This table holds calculated values of mean nearest-neighbour distance, density and Young's modulus for 11 crystals of space group P-6m2. The calculations used PET-OMat-S and were run in UPET.

```
crystal     mean nearest-neighbour distance (Å)  density (g/cm³)  Young's modulus (GPa)
Pb3Te2Se                                   3.22            7.803                     37
Pb6TeSe5                                   3.05            6.420                     20
Al7Ni                                      2.69            3.321                     31
Mn4Sb3As                                   2.66            7.166                     94
Cu6PtRh                                    2.59           11.111                    140
MnFe4CoPt2                                 2.53           11.833                    158
ZrHfNi6                                    2.53            9.965                    195
Mn2CoNiSi2                                 2.36            6.896                    210
TaNb7N8                                    2.22            8.975                    449
CrFeC2                                     1.92            5.779                    237
VMoB4                                      1.91            5.978                    519
```

In most pairs of crystals, the one with the higher Young's modulus has the smaller mean nearest-neighbour distance. Pb3Te2Se and Pb6TeSe5 go against this tendency. Pb3Te2Se has the higher Young's modulus (37 GPa against 20 GPa), yet its mean nearest-neighbour distance, 3.22 Å, is larger than that of Pb6TeSe5, 3.05 Å. Of all entries, VMoB4 has the highest Young's modulus, 519 GPa, and Pb6TeSe5 the lowest, 20 GPa.